### Values of gap between filled and empty levels and distance to the site's neighbours for point defects in crystals that contain chlorine

The table lists gap between filled and empty levels and distance to the site's neighbours for 12 point defects in crystals that contain chlorine. All values were calculated with r2SCAN in VASP.

```
crystal,crystal structure,defect,gap between filled and empty levels (eV),mean distance to neighbours (Å)
ZrBN2Cl,I-4m2,"S-doped, cell of 25 atoms",0.000,1.70
K2PdCl4,P4/mmm,"Na-doped, cell of 28 atoms",1.633,3.09
BaClF,P4/nmm,12.5% O,1.618,2.67
K4Na4AsPCl2,Pm,"Te-doped, cell of 24 atoms",0.000,3.38
CrClO,–,"25% N, sheet",0.000,1.97
KNa4Cl5,R-3m,"Cd-doped, cell of 30 atoms",0.514,2.96
KCl,rock salt,"Cu-doped, cell of 32 atoms",2.570,2.90
Na6BrClO2,Fm-3m,"I-doped, cell of 40 atoms",2.677,3.23
LaTeCl,Pnma,25% Br,0.000,3.58
KFeCl4,P2_1/c,"Se-doped, cell of 24 atoms",0.873,2.28
CsClO3,P2_1/m,12.5% Se,1.303,1.67
CsNiCl3,P6_3/mmc,16.7% Cu,0.792,2.44
```

No clear link between the distance to the site's neighbours and the gap between filled and empty levels appears in these data. Averaged over the 3 crystals that contain sodium, the distance to the site's neighbours is 3.19 Å. Averaged over the others, it is 2.48 Å. For S-doped ZrBN2Cl the distance to the site's neighbours is 1.70 Å, close to the 1.67 Å of CsClO3 with 12.5% Se. The gap between filled and empty levels of S-doped ZrBN2Cl, 0.000 eV, differs clearly from the 1.303 eV of CsClO3 with 12.5% Se. At 3.58 Å, LaTeCl with 25% Br has the largest distance to the site's neighbours in the table. At the other end stands CsClO3 with 12.5% Se, with 1.67 Å.